## Table of mean nearest-neighbour distance, ionisation energy and layer spacing for sheets that contain tellurium

All values in the table come from rVV10 calculations in the unnamed code, and they cover the mean nearest-neighbour distance, ionisation energy and layer spacing of 10 sheets that contain tellurium.

| crystal | form | mean nearest-neighbour distance (Å) | ionisation energy (eV) | layer spacing (Å) |
|---|---|---|---|---|
| MoTeSe | 3 layers | 2.633 | 4.985 | 7.01 |
| Sn3TeSe8 | 2 layers | 2.787 | 5.806 | 6.24 |
| BiSb5Te6Se3 | 2 layers | 3.039 | 5.123 | 10.16 |
| SnBiSbTe4 | 2 layers | 3.137 | 5.002 | 14.11 |
| Bi5SbTe9 | 2 layers | 3.129 | 5.175 | 10.40 |
| ThTe2I2 | 2 layers | 3.031 | 5.528 | 7.23 |
| SiSbTe3 | 2 layers | 2.634 | 4.992 | 7.16 |
| As2Te2S | parallel, Te over S | 2.818 | 5.075 | 9.72 |
| BiSbTeSe2 | parallel, Se over Se | 2.954 | 5.615 | 10.86 |
| Sc2TeSe2 | 3 layers | 2.725 | 5.756 | 9.65 |

Of all the crystals here, SnBiSbTe4 has the largest mean nearest-neighbour distance (3.137 Å) and MoTeSe the smallest (2.633 Å). On the whole, the layer spacing rises with the mean nearest-neighbour distance in this table. Compare Sn3TeSe8 with SiSbTe3. The mean nearest-neighbour distance of Sn3TeSe8 is larger (2.787 Å against 2.634 Å), and still its layer spacing of 6.24 Å is smaller than that of SiSbTe3, which is 7.16 Å. Although SnBiSbTe4 and Bi5SbTe9 are nearly matched in mean nearest-neighbour distance (3.137 Å and 3.129 Å), their layer spacing is quite different, 14.11 Å for SnBiSbTe4 and 10.40 Å for Bi5SbTe9.